We calculated Young's modulus, volume per atom and Poisson's ratio for 7 crystals of space group P2_1/m with r2SCAN+rVV10. The unnamed code was used for all runs. The results are listed below.

```
crystal	Young's modulus (GPa)	volume per atom (Å³)	Poisson's ratio
PbSeO3	58.8	15.54	0.324
GeSnTe	38.5	31.49	0.317
Sn2Te	38.5	36.16	0.282
SrSeO3	84.9	14.98	0.274
Y2Si2O7	161.4	12.72	0.272
Ge2Te	53.9	27.74	0.255
MoO3	116.9	12.35	0.183
```

Where the volume per atom is larger, the Young's modulus is mostly lower. An exception: Y2Si2O7 has a larger volume per atom than MoO3 (12.72 Å³ against 12.35 Å³), yet its Young's modulus of 161.4 GPa is higher than the 116.9 GPa of MoO3. The mean volume per atom is 31.80 Å³ for crystals that contain tellurium, of which there are 3. For the rest it is 13.90 Å³. The volume per atom ranges from 12.35 Å³ for MoO3 to 36.16 Å³ for Sn2Te.